### Calculated elastic constant C12 and Young's modulus for crystals of space group P-3m1 that contain oxygen

Listed below are 16 crystals of space group P-3m1 that contain oxygen together with their elastic constant C12 and Young's modulus, as obtained from calculations with MACE-MPA-0 in MACE.

```
crystal     C12 (GPa)  Young's modulus (GPa)
ZrTi2Pb3O9       89.0                  162.7
HfV2O6          171.4                  210.3
ScCrAu2O4        80.1                  124.1
Sr3TiNb2O9      109.6                  216.5
ScNiAu2O4        72.2                  118.2
BaSr2Sn3O9       85.4                  200.8
InAu2BiO4        66.7                   70.0
LaLuSc2O6       113.6                  160.7
AlInCu2O4        81.5                  115.6
Ga2InBiO6       125.9                  158.8
AlGa3Ag4O8       84.9                  155.0
Sr3SO2           42.5                   96.6
NaLiNi4O6       120.0                  159.4
Y2O3            138.4                  126.7
YInCu2O4         66.7                   92.8
SrNbAl2O6       105.0                  141.9
```

Crystals with a higher Young's modulus tend to have a higher elastic constant C12 as well, although the relation is not strict. The trend does not hold for all pairs. The Young's modulus of BaSr2Sn3O9 is higher than that of Y2O3 (200.8 GPa against 126.7 GPa), but its elastic constant C12 is lower (85.4 GPa against 138.4 GPa). Among the entries, Sr3TiNb2O9 has the highest Young's modulus, at 216.5 GPa, and InAu2BiO4 has the lowest Young's modulus, at 70.0 GPa.